Crystals of space group R3: entropy at 298 K, Debye temperature and formation energy

Here we collect 6 crystals of space group R3. For each, the entropy at 298 K, Debye temperature and formation energy were calculated with PBEsol, using VASP 6.6.1.

| crystal | entropy at 298 K (J/(K·mol of atoms)) | elastic Debye temperature (K) | formation energy (eV/atom) |
|---|---|---|---|
| Mg2SiGeO6 | 13 | 794 | −2.56 |
| Co4Si3Ge | 22 | 590 | −0.61 |
| BaSr2Al3Si3H3 | 23 | 427 | −0.48 |
| Sr3Ga3Si2GeH3 | 26 | 387 | −0.49 |
| BaSr2Al3Ge3H3 | 26 | 374 | −0.55 |
| Ca3Ga3GeSn2H3 | 29 | 341 | −0.45 |

There is a general tendency for the entropy at 298 K to be lower in crystals whose Debye temperature is higher.